Computed data for crystals that contain carbon: density, volume per atom and density of states near the Fermi level

The table lists the calculated density, volume per atom and density of states near the Fermi level of 21 crystals that contain carbon, obtained with PBEsol in SIESTA. The column of mean atomic mass comes from the formula, not from the calculations.

```
crystal,structure,mean atomic mass (u),density (g/cm³),volume per atom (Å³),DOS within 0.2 eV of the Fermi level (states/eV per atom)
HfMoCO,P3m1,76,11.21,11.20,0.387
TiNbCN,P-6m2,42,5.74,12.07,0.450
Nb5C2N3,R-3m,53,8.14,10.82,0.434
NbC,zinc blende,52,6.25,13.93,0.501
LaC2,I4/mmm,54,5.45,16.54,0.326
Zr2CN,P4/mmm,52,7.02,12.34,0.248
Nb2CO,P-6m2,53,7.99,11.11,0.128
ZrTaCN,P4/mmm,75,10.84,11.42,0.313
Zr2Hf2CN3,R3m,74,10.36,11.88,0.279
HfNbCN,P-6m2,74,9.29,13.28,0.390
Si5Ge4C,R3m,44,3.80,19.37,0.088
TaNb2CN2,P-6m2,68,10.36,10.86,0.408
Ta4WC5,R-3m,97,14.85,10.82,0.396
ZrHfCN,P2/m,74,10.14,12.10,0.251
Ti4C3N,R-3m,30,5.12,9.80,0.204
TaSiC,P3_212,74,10.35,11.82,0.321
Nb2CN,Imm2,53,8.00,10.99,0.427
Ti2GaC,P6_3/mmc,44,5.48,13.43,0.330
Lu3AlC,Pm-3m,113,9.11,20.56,0.227
Nb2GaC,P6_3/mmc,67,7.79,14.25,0.428
SiC,WC type,20,3.65,9.11,0.291
```

Of all entries, Lu3AlC has the largest volume per atom and SiC the smallest volume per atom, with 20.56 Å³ and 9.11 Å³. No clear relation between density and volume per atom appears in these data. Densities were obtained by dividing the mean atomic mass (u) by the volume per atom (Å³) and multiplying by 1.6605 to convert to g/cm³. With almost equal density (9.29 g/cm³ vs. 9.11 g/cm³), HfNbCN and Lu3AlC still differ clearly in volume per atom (13.28 Å³ vs. 20.56 Å³).